**Table of band gaps for crystals of space group P1**

For 19 crystals of space group P1, the band gaps listed here were obtained from calculations with r2SCAN, carried out in VASP. The column of mean atomic mass is derived from the chemical formulae rather than from the calculations.

| crystal | mean atomic mass (u) | band gap (eV) |
|---|---|---|
| SiGe | 50.4 | 0.00 |
| PbSe2 | 121.7 | 0.00 |
| Ag5Sn2Sb3 | 114.2 | 0.00 |
| NaScTe2 | 80.8 | 0.00 |
| In2BiP | 117.4 | 0.03 |
| Si | 28.1 | 0.81 |
| WS2 | 82.7 | 1.15 |
| PbS | 119.6 | 1.40 |
| Ga2AsP | 61.3 | 1.50 |
| CdS | 72.2 | 1.62 |
| K3Mg4SiF12 | 23.5 | 2.51 |
| LaAgS2 | 77.7 | 2.52 |
| Ga3AlN4 | 36.5 | 2.62 |
| Cs7Pb7BiBr24 | 115.6 | 2.86 |
| ScAl3N4 | 22.7 | 3.97 |
| Mg7ZnS8 | 30.7 | 4.19 |
| H4CO | 5.3 | 5.51 |
| HfSi7O16 | 26.3 | 6.32 |
| H3F2 | 8.2 | 9.38 |

Taken as a whole, the table shows a lower mean atomic mass for crystals whose band gap is larger. An exception is found in Cs7Pb7BiBr24 and Si. The band gap of Cs7Pb7BiBr24 is larger (2.86 eV against 0.81 eV), but its mean atomic mass, at 115.6 u, is higher than that of Si, at 28.1 u. PbS and SiGe also run counter to the general trend: with 1.40 eV against 0.00 eV, PbS has the larger band gap, while its mean atomic mass (119.6 u) is higher than that of SiGe (50.4 u). A similar band gap, 2.51 eV for K3Mg4SiF12 and 2.52 eV for LaAgS2, is accompanied here by a distinct difference in mean atomic mass, 23.5 u as compared with 77.7 u.